## Crystals of space group P-3m1 that contain antimony: volume per atom and band gap

Each row of the table belongs to one of 8 crystals of space group P-3m1 that contain antimony and shows its volume per atom and band gap, as GPAW calculates them with LDA.

| crystal | volume per atom (Å³) | band gap (eV) |
|---|---|---|
| CaHg2Sb2 | 27.171 | 0.00 |
| Bi2SbS3 | 22.833 | 0.00 |
| ZnPtSb2 | 20.579 | 0.00 |
| Bi2SbSe3 | 25.651 | 0.00 |
| Ca3Sb2 | 30.638 | 0.25 |
| CaMg2Sb2 | 26.744 | 0.65 |
| BaMg2Sb2 | 30.558 | 0.75 |
| SrMg2Sb2 | 28.570 | 0.84 |

In the series CaMg2Sb2 0.65 eV, SrMg2Sb2 0.84 eV, BaMg2Sb2 0.75 eV, only one element changes, moving down its group, but the band gap neither rises nor falls throughout. In most cases, a crystal with a larger band gap also shows a larger volume per atom.

The tendency does not hold for SrMg2Sb2 and Ca3Sb2. Although SrMg2Sb2 has a larger band gap (0.84 eV against 0.25 eV), its volume per atom is smaller than that of Ca3Sb2 (28.570 Å³ against 30.638 Å³). The mean band gap is 0.75 eV among the 3 crystals that contain magnesium, compared with 0.05 eV among the others.